### Table of density and mean nearest-neighbour distance for crystals of space group Amm2 that contain oxygen

Calculations with LDA in CP2K gave the density and mean nearest-neighbour distance of 9 crystals of space group Amm2 that contain oxygen, which are collected in the table below. The column of mean atomic mass followed from the formula alone and was not part of the calculated results.

| crystal | density (g/cm³) | mean atomic mass (u) | mean nearest-neighbour distance (Å) |
|---|---|---|---|
| ZrSnPb2O6 | 8.78 | 72.03 | 2.10 |
| PbTiO3 | 8.40 | 60.61 | 1.96 |
| CuSn3O4 | 6.11 | 60.46 | 2.05 |
| Zn3CdS2O2 | 5.04 | 50.58 | 2.06 |
| Cd2Ag2AsPO8 | 6.42 | 48.17 | 1.80 |
| In4SiSnO10 | 6.13 | 47.88 | 1.96 |
| Zn3CdO4 | 5.93 | 46.57 | 1.96 |
| KYCu2O4 | 5.21 | 39.89 | 1.97 |
| Ti2S3O | 3.66 | 34.65 | 2.15 |

The table showed a tendency for the density to be higher in crystals where the mean atomic mass was higher. Compared with Cd2Ag2AsPO8, CuSn3O4 had a higher mean atomic mass, 60.46 u against 48.17 u, and yet a lower density, 6.11 g/cm³ against 6.42 g/cm³, contrary to the tendency. The lower density of CuSn3O4 compared with Cd2Ag2AsPO8 came from packing, not mass. Its atoms took up more room (16.43 Å³ against 12.45 Å³), while their mean mass was in fact the higher. The crystals PbTiO3 and CuSn3O4 had nearly the same mean atomic mass (60.61 u and 60.46 u) but clearly different values of density (8.40 g/cm³ and 6.11 g/cm³).

Calculations with LDA typically give slightly smaller volumes than measurement, and so slightly higher densities.